Calculated maximum zone-centre phonon frequency without LO shift, lattice parameter a and formation energy of crystals of space group P6_3

All maximum zone-centre phonon frequency without LO shift, lattice parameter a and formation energy values in the following table come from MACE-MPA-0 calculations in MACE. The table covers 9 crystals of space group P6_3.

<table>
<tr><th>crystal</th><th>max. phonon at Γ, no LO shift (cm⁻¹)</th><th>a (Å)</th><th>formation energy (eV/atom)</th></tr>
<tr><td>RbScSiO4</td><td>1010</td><td>5.5791</td><td>-3.0466</td></tr>
<tr><td>RbGaSiO4</td><td>1044</td><td>5.3669</td><td>-2.4959</td></tr>
<tr><td>SiGeO4</td><td>1142</td><td>5.1534</td><td>-2.3624</td></tr>
<tr><td>RbInSiO4</td><td>1016</td><td>5.5426</td><td>-2.3065</td></tr>
<tr><td>SnSiO4</td><td>1062</td><td>5.3773</td><td>-2.1932</td></tr>
<tr><td>RbLiSO4</td><td>1115</td><td>5.3351</td><td>-2.0604</td></tr>
<tr><td>NaLiSO4</td><td>1151</td><td>5.0815</td><td>-1.9852</td></tr>
<tr><td>LiAgSO4</td><td>1123</td><td>5.0794</td><td>-1.4948</td></tr>
<tr><td>InIO3</td><td>399</td><td>5.4967</td><td>-0.5489</td></tr>
</table>

In most cases, the crystals whose lattice parameter a is larger are those whose maximum zone-centre phonon frequency without LO shift is lower. Not every pair fits. The maximum zone-centre phonon frequency without LO shift of RbScSiO4 is higher than that of InIO3 (1010 cm⁻¹ against 399 cm⁻¹), although the lattice parameter a of RbScSiO4 is larger (5.5791 Å against 5.4967 Å). The highest maximum zone-centre phonon frequency without LO shift in the table belongs to NaLiSO4 (1151 cm⁻¹), the lowest to InIO3 (399 cm⁻¹).

Calculations of this kind do not tell us whether all of these crystals can be made, and some of them exist only on paper.